This table lists the band gaps of 8 crystals of three elements, which I calculated with r2SCAN in VASP 6.6.1. The geometries were relaxed with PBEsol in a separate step before I ran these calculations. Unlike the other columns, the mean atomic mass needs no calculation beyond the formula.

| crystal | structure | band gap (eV) | mean atomic mass (u) |
|---|---|---|---|
| HfNiPb | half-Heusler | 0.3 | 148.1 |
| YRu3Si2 | P6/mmm | 0.0 | 74.7 |
| CoNi2Pd | P2/m | 0.0 | 70.7 |
| Co3Ge2Se2 | R-3m | 0.0 | 68.6 |
| Ti2Si3Ge | P2/c | 0.0 | 42.1 |
| CdTiO3 | Imma | 2.4 | 41.7 |
| YSc2N3 | Immm | 0.4 | 36.8 |
| CaCN2 | R-3m | 4.0 | 20.0 |

Ti2Si3Ge and CdTiO3 have nearly the same mean atomic mass (42.1 u and 41.7 u), but clearly different band gap: 0.0 eV against 2.4 eV. On the whole, a higher mean atomic mass goes with a smaller band gap in this table. Against this tendency, the band gap of HfNiPb (0.3 eV) is larger than that of Co3Ge2Se2 (0.0 eV), although HfNiPb has a higher mean atomic mass (148.1 u against 68.6 u).